### Computed gap between filled and empty levels, distance to the site's neighbours and change in volume per atom of selected oxygen-doped crystals that contain sulfur

This entry collects calculated values of the gap between filled and empty levels, distance to the site's neighbours and change in volume per atom for 6 oxygen-doped crystals that contain sulfur. All calculations were carried out in the unnamed plane-wave code at the r2SCAN+rVV10 level.

| crystal | crystal structure | defect | gap between filled and empty levels (eV) | mean distance to neighbours (Å) | change in volume (%) |
|---|---|---|---|---|---|
| KCSN | Pbcm | O-doped, cell of 32 atoms | 1.79 | 1.2241 | -0.138 |
| Ag2HgSiSe2S2 | C2 | O-doped, cell of 32 atoms | 0.77 | 1.5938 | -2.551 |
| WMo3S8 | P-6m2 | O-doped, cell of 36 atoms | 0.92 | 2.0734 | -1.167 |
| Cu2ZnSnS4 | I-42m | O-doped, cell of 32 atoms | 0.13 | 2.1008 | -2.549 |
| ScZrAgS4 | Imma | O-doped, cell of 28 atoms | 0.83 | 2.2360 | -2.733 |
| AgSbS | Pnma | O-doped, cell of 24 atoms | 0.13 | 2.2401 | -3.221 |

Crystals with a larger gap between filled and empty levels tend, on the whole, to have a larger change in volume per atom as well. O-doped ScZrAgS4 and O-doped Cu2ZnSnS4 illustrate that the relation is not strict: O-doped ScZrAgS4 has the larger gap between filled and empty levels of the two (0.83 eV against 0.13 eV), yet the smaller change in volume per atom (-2.733 % against -2.549 %).